The linear thermal expansion coefficient at 300 K, maximum zone-centre phonon frequency without LO shift and elastic constant C13 of 7 crystals of space group I4/mmm are tabulated below. I obtained them from calculations with PBEsol, carried out in VASP 6.6.1.

| crystal | linear thermal expansion at 300 K (×10⁻⁶/K) | max. phonon at Γ, no LO shift (cm⁻¹) | C13 (GPa) |
|---|---|---|---|
| LuRu2Si2 | 7 | 431.98 | 125.10 |
| BaZn2Si2 | 14 | 384.78 | 47.19 |
| SrRu2As2 | 15 | 280.54 | 58.77 |
| BaFe2P2 | 9 | 431.64 | 64.86 |
| CaPd2P2 | 14 | 448.92 | 105.08 |
| VSi2 | 8 | 405.38 | 93.56 |
| Au2Sn | 22 | 135.51 | 98.78 |

I find the highest maximum zone-centre phonon frequency without LO shift for CaPd2P2, 448.92 cm⁻¹, and the lowest maximum zone-centre phonon frequency without LO shift for Au2Sn, 135.51 cm⁻¹. In general, a larger linear thermal expansion coefficient at 300 K goes with a lower maximum zone-centre phonon frequency without LO shift in this set, with some exceptions. An example against the trend: CaPd2P2 has a larger linear thermal expansion coefficient at 300 K than VSi2, 14 ×10⁻⁶/K compared with 8 ×10⁻⁶/K, and still a higher maximum zone-centre phonon frequency without LO shift, 448.92 cm⁻¹ compared with 405.38 cm⁻¹.